Elastic constant C44 and shear modulus in crystals of two elements, computed values

Below are elastic constant C44 and shear modulus for 9 crystals of two elements. All numbers come from PBEsol+D3(BJ) calculations run in SIESTA.

| crystal | structure | C44 (GPa) | shear modulus (GPa) |
|---|---|---|---|
| SiC | P6_3mc | 157.46 | 187 |
| SiC | wurtzite | 150.03 | 185 |
| GeC | wurtzite | 116.98 | 148 |
| In2O3 | R-3c | 58.90 | 61 |
| InP | wurtzite | 25.99 | 32 |
| InP | zinc blende | 42.36 | 31 |
| MgF2 | fluorite | 6.58 | 30 |
| ZnTe | wurtzite | 16.21 | 20 |
| CdSe | zinc blende | 20.78 | 13 |

Crystals with a higher elastic constant C44 mostly have a higher shear modulus as well, though not in every case. Not every pair fits. CdSe has 20.78 GPa for the elastic constant C44 and MgF2 has 6.58 GPa, but the shear modulus of CdSe (13 GPa) is lower than that of MgF2 (30 GPa). The 3 crystals that contain carbon have a mean shear modulus of 173 GPa. The others average 31 GPa.